### Computed elastic constant C44, mean nearest-neighbour distance and elastic constant C33 for crystals that contain tellurium

This table lists 10 crystals that contain tellurium. For each one it gives the elastic constant C44, mean nearest-neighbour distance and elastic constant C33. All values were calculated with MACE-MPA-0 in MACE 0.3.16.

```
crystal             C44 (GPa)  mean nearest-neighbour distance (Å)  C33 (GPa)
RbBiTe2 (P6_3/mmc)      11.42                               3.3180       36.1
AuSbTe2 (R-3m)           4.72                               3.0043       76.6
MgHgTe2 (P3m1)          11.05                               2.8389       56.7
MgZn2Te3 (P3m1)         14.21                               2.7172       78.0
Hg6TeSe3S2 (P3m1)       11.39                               2.6800       70.1
Zn3Te2Se (P3m1)         18.54                               2.5861       86.5
Ga3CuP2Te2 (P-4m2)      36.14                               2.4676       90.7
Pt4TeS7 (R3m)           21.06                               2.4157       95.9
Zn3CdTe2O2 (P-4m2)      11.14                               2.3278       88.1
LuTiTeO6 (P312)         82.12                               2.0271      172.1
```

Which crystal has the largest mean nearest-neighbour distance? That's RbBiTe2, at 3.3180 Å. The smallest belongs to LuTiTeO6, at 2.0271 Å. Put the mean nearest-neighbour distance next to the elastic constant C33. Mostly, when one goes up, the other goes down. The trend isn't perfect. Compare AuSbTe2 with MgHgTe2. Mean nearest-neighbour distance: 3.0043 Å and 2.8389 Å. Elastic constant C33: 76.6 GPa and 56.7 GPa. So AuSbTe2 has the larger mean nearest-neighbour distance, but its elastic constant C33 is higher.